VASP calculations with PBEsol+SOC gave the maximum atomic orbital moment and net spin moment per atom of the 8 crystals that contain ruthenium set out in the table. These runs used structures relaxed previously with PBEsol. The column of mean atomic mass comes from the chemical formula, not from the calculations.

```
crystal        structure  max. orbital moment of an atom (μB)  net moment per atom (μB)  mean atomic mass (u)
Ba2SrRuS6            R-3                                 0.01                       0.3                    66
Al8CoNiPt2Ru4     I4/mmm                                 0.03                       0.0                    70
Ba2SrRuSe6           R-3                                 0.06                       0.2                    94
AlCoCuRu            P4mm                                 0.07                       0.4                    63
AlGaCo2Cu2Ru2       P4mm                                 0.07                       0.4                    68
Co3Ni2IrRu2         Pmmm                                 0.07                       0.7                    86
Co6PdRu             Pmm2                                 0.07                       1.2                    70
CoPdPtRu            Pmmm                                 0.09                       0.6                   115
```

The largest net spin moment per atom in the table belongs to Co6PdRu (1.2 μB), and the smallest to Al8CoNiPt2Ru4 (0.0 μB). There is a general tendency in the table for a larger maximum atomic orbital moment to go with a larger net spin moment per atom, although it does not hold for every pair. Compare CoPdPtRu and Co6PdRu. Although CoPdPtRu has the larger maximum atomic orbital moment (0.09 μB, with 0.07 μB for Co6PdRu), its net spin moment per atom is smaller, at 0.6 μB against 1.2 μB.

A caution: some of these crystals exist only on paper, and calculations like these cannot show whether they can be made.